The following table summarises calculated ionisation energy and electron affinity for 13 films that contain yttrium, obtained with PBE in VASP 6.6.1.

```
crystal	crystal structure	film	ionisation energy (eV)	electron affinity (eV)
Y3Sc5Ga2N10(100)	–	8 Å, Ga at the surface	4.6	4.474
La4Y2O9(100)	C2/m	13.5 Å	3.8	2.213
La2LuYO6(11-20)	P3m1	7.6 Å	4.2	1.407
LuYBiAs(11-20)	R3m	4.2 Å	4.3	3.646
YScN2(100)	–	8 Å, Y at the surface	2.8	2.774
Y2HfO5(001)	Cmcm	5.4 Å	4.0	1.530
Lu2YN3(010)	Immm	4.8 Å	3.0	2.252
Y2ScNbO7(010)	Cm	9.6 Å	5.6	1.876
YAuS2(11-20)	P3m1	11.0 Å	4.1	3.314
YScInN3(11-20)	P3m1	8.4 Å	3.6	2.806
YSc2In2N5(010)	Imm2	4.7 Å	3.9	2.543
La2YSc3In3N9(010)	–	7 Å, La at the surface	3.3	2.132
YTaO4(010)	C2/c	16.6 Å	7.1	3.494
```

Neither a rising nor a falling tendency of the electron affinity with the ionisation energy can be made out in these data. Taking the 3 crystals that contain lanthanum as one group, their mean electron affinity comes to 1.917 eV, against 2.871 eV for all other crystals in the table.